Ruthenium vacancies: outward shift of the neighbours, maximum shift of a host atom and density of states near the Fermi level

The table holds 6 ruthenium vacancies. It lists their outward shift of the neighbours, maximum shift of a host atom and density of states near the Fermi level. VASP 6.6.1 was used to compute these with PBEsol.

```
crystal	crystal structure	defect	mean outward shift of neighbours (Å)	max. shift of a host atom (Å)	DOS within 0.4 eV of the Fermi level (states/eV per atom)
BaRu2As2	I4/mmm	Ru vacancy, cell of 24 atoms	-0.17	0.2	0.5
LaRu2Si2	I4/mmm	Ru vacancy, cell of 24 atoms	-0.12	0.1	0.6
TaRu3	Cu3Au type	Ru vacancy, cell of 31 atoms	-0.02	0.0	1.1
Al6CuRu5	Cmmm	Ru vacancy (site 1 of 3), cell of 23 atoms	-0.01	0.1	0.5
Ru3Sb	Cu3Au type	Ru vacancy, cell of 31 atoms	-0.01	0.0	1.5
YRu3B2	P6/mmm	Ru vacancy, cell of 35 atoms	0.00	0.1	0.6
```

The density of states near the Fermi level mostly falls as the maximum shift of a host atom grows. A few crystals may break this pattern.